Calculated ionisation energy, minimum direct gap and electron affinity for films that contain zinc

The following data cover 15 films that contain zinc. For each, the table gives the ionisation energy, minimum direct gap and electron affinity, calculated with HSEsol in VASP. All structures were first relaxed with PBE. Only then were the listed properties calculated, with a different method.

```
crystal          crystal structure                     film  ionisation energy (eV)  minimum direct gap (eV)  electron affinity (eV)
MgZnSn2O6(0001)                  –  10 Å, Zn at the surface                    8.17                     4.08                     4.1
MgZnSeS(11-20)                P3m1                    4.1 Å                    7.06                     4.07                     3.0
ZnCd2S3(100)                 I-4m2                    8.1 Å                    6.67                     2.72                     4.0
MgZnO2(11-20)                  R3m                    4.9 Å                    6.67                     3.70                     3.1
ZnS(10-10)                  P6_3mc                   16.7 Å                    6.54                     2.86                     3.7
Zn3Se2S(10-10)              P6_3mc                    6.9 Å                    6.42                     2.86                     3.6
Zn2SeS(10-10)               P6_3mc                   10.3 Å                    6.27                     2.34                     3.9
ZnCdTe2(11-20)                P3m1                    4.5 Å                    6.21                     3.17                     3.0
ZnTe(11-20)               wurtzite                    8.7 Å                    5.98                     2.79                     3.2
HgZnTe2(11-20)                P3m1                    6.8 Å                    5.90                     2.10                     3.8
ZnHg2Te3(010)                 Imm2                   13.8 Å                    5.53                     1.13                     4.4
ZnSnAs2(11-20)                P3m1                    8.4 Å                    5.41                     1.01                     4.4
Na2ZnSnSb2(100)                  –   9 Å, Sn at the surface                    4.06                     0.86                     3.3
Na2MgZnSb2(100)                  –   9 Å, Mg at the surface                    3.86                     0.87                     3.0
Na2ZnHgSb2(100)                  –   9 Å, Hg at the surface                    3.70                     0.23                     3.5
```

The largest minimum direct gap in the table belongs to MgZnSn2O6(0001) (4.08 eV). The smallest minimum direct gap belongs to Na2ZnHgSb2(100) (0.23 eV). As a rule, crystals with a higher ionisation energy also have a larger minimum direct gap, though the tendency is not strict. One exception is ZnCd2S3(100). Its ionisation energy is higher than that of ZnCdTe2(11-20) (6.67 eV against 6.21 eV), yet its minimum direct gap is smaller (2.72 eV against 3.17 eV). Another case that does not follow the tendency involves Zn2SeS(10-10) and ZnTe(11-20). With 6.27 eV, the ionisation energy of Zn2SeS(10-10) is higher than the 5.98 eV of ZnTe(11-20), while the minimum direct gap of Zn2SeS(10-10) is smaller, 2.34 eV against 2.79 eV. Averaged over the 3 crystals that contain sodium, the minimum direct gap is 0.65 eV, compared with 2.74 eV for the rest.